# Films that contain arsenic: electron affinity, ionisation energy and minimum direct gap from calculations

Each row is one of 10 films that contain arsenic, and the columns give the electron affinity, ionisation energy and minimum direct gap. The numbers are calculated, using HSE03 as implemented in VASP. The geometry of each crystal comes from an earlier relaxation with r2SCAN.

```
crystal	crystal structure	film	electron affinity (eV)	ionisation energy (eV)	minimum direct gap (eV)
Ga5Sb2As2P(11-20)	R3m	6.2 Å	4.6	5.23	0.7
BAs(110)	zinc blende	15.2 Å	4.6	5.42	2.0
InAs(001)	Pa-3	11.3 Å	4.3	5.01	0.7
GaAs(001)	Pa-3	10.6 Å	4.0	5.04	1.1
Ga2InAs3(010)	Imm2	12.5 Å	4.0	5.19	1.3
Ga3AsN2(110)	Cmc2_1	10.3 Å	3.9	5.77	2.2
Ga3Sb2As(100)	I-4m2	4.2 Å	3.8	5.11	1.3
Al2Ga3As5(100)	I-4m2	4.0 Å	3.5	5.75	2.3
Al2In3As5(11-20)	R3m	4.2 Å	3.4	5.66	2.4
GaIn2SbAs2(100)	Imm2	4.3 Å	3.4	5.33	2.0
```

As a rough pattern, crystals with a larger minimum direct gap also tend to have a higher ionisation energy, though not every pair follows it. One pair that breaks the pattern is Ga3Sb2As(100) and Ga5Sb2As2P(11-20). The minimum direct gap of Ga3Sb2As(100) is 1.3 eV and that of Ga5Sb2As2P(11-20) is 0.7 eV, yet the ionisation energy of Ga3Sb2As(100), 5.11 eV, is lower than the 5.23 eV of Ga5Sb2As2P(11-20). Comparing Al2In3As5(11-20) with Ga3AsN2(110) likewise goes against the trend. With 2.4 eV, Al2In3As5(11-20) has a larger minimum direct gap than Ga3AsN2(110) at 2.2 eV, but Al2In3As5(11-20) ends up with an ionisation energy of 5.66 eV, which is lower than the 5.77 eV we get for Ga3AsN2(110). If you scan the ionisation energy column, the top value belongs to Ga3AsN2(110) with 5.77 eV and the bottom value to InAs(001) with 5.01 eV.